Calculated maximum atomic spin moment and density of states near the Fermi level of point defects in crystals that contain oxygen

The table below lists the maximum atomic spin moment and density of states near the Fermi level of 10 point defects in crystals that contain oxygen, all calculated with r2SCAN in the unnamed code. The crystal structures were relaxed beforehand with PBEsol.

| crystal | crystal structure | defect | max. spin moment of an atom (μB) | DOS within 0.4 eV of the Fermi level (states/eV per atom) |
|---|---|---|---|---|
| CdNi2O4 | I4_1/a | Ga-doped, cell of 28 atoms | 1.05 | 0.30 |
| In2CuO4 | spinel | Ge-doped, cell of 28 atoms | 0.55 | 0.31 |
| MnCo3O4 | Cmmm | N-doped, cell of 24 atoms | 3.77 | 0.50 |
| NbVO4 | P2_1 | Nb vacancy, cell of 35 atoms | 1.24 | 0.21 |
| Sr2HfRuO6 | I4/m | Pb-doped, cell of 30 atoms | 1.13 | 0.24 |
| Nb2VWO8 | Cmm2 | Nb vacancy (site 2 of 2), cell of 23 atoms | 1.22 | 0.13 |
| MnCrO4 | Cmmm | Cl-doped, cell of 24 atoms | 2.35 | 0.21 |
| NbV3O8 | C2/m | Ta-doped, cell of 48 atoms | 1.12 | 0.39 |
| VBrO | – | 12.5% Cl, sheet | 1.64 | 0.40 |
| Mg6ZnCrO8 | P4/mmm | Mg vacancy (site 2 of 3), cell of 31 atoms | 2.43 | 0.00 |

There is no clear link between the density of states near the Fermi level and the maximum atomic spin moment in these results. The maximum atomic spin moment spans from 0.55 μB for Ge-doped In2CuO4 up to 3.77 μB for N-doped MnCo3O4.